Below, 8 films that contain barium are compared by their ionisation energy, electron affinity and band gap. Every entry is a calculated result, obtained with HSE06 in VASP. Structural relaxation preceded these calculations and was done with r2SCAN.

| crystal | crystal structure | film | ionisation energy (eV) | electron affinity (eV) | band gap (eV) |
|---|---|---|---|---|---|
| Ba2Si(111) | antifluorite | 9.3 Å | 2.22 | 1.69 | 0.53 |
| BaSrO2(11-20) | P-6m2 | 3.6 Å | 2.67 | 1.03 | 1.64 |
| BaAlGeF(101) | P4/nmm | 3.9 Å | 3.58 | 2.28 | 1.31 |
| BaAgAs(11-20) | P6_3/mmc | 9.1 Å | 3.63 | 2.66 | 0.97 |
| BaAgBi(11-20) | P6_3/mmc | 9.8 Å | 3.80 | 2.94 | 0.85 |
| BaCdPF(100) | P4/nmm | 8.7 Å | 4.02 | 2.25 | 1.78 |
| BaCeO3(001) | Pnma | 12.4 Å | 6.09 | 2.04 | 4.05 |
| BaNiF4(010) | Cmc2_1 | 14.4 Å | 8.13 | 2.76 | 5.37 |

The band gap ranges from 0.53 eV for Ba2Si(111) to 5.37 eV for BaNiF4(010). In general, the band gap rises with the ionisation energy, though not in every case. The tendency does not hold for BaAgBi(11-20) and BaSrO2(11-20): BaAgBi(11-20) has the higher ionisation energy, 3.80 eV against 2.67 eV, but a smaller band gap, 0.85 eV against 1.64 eV.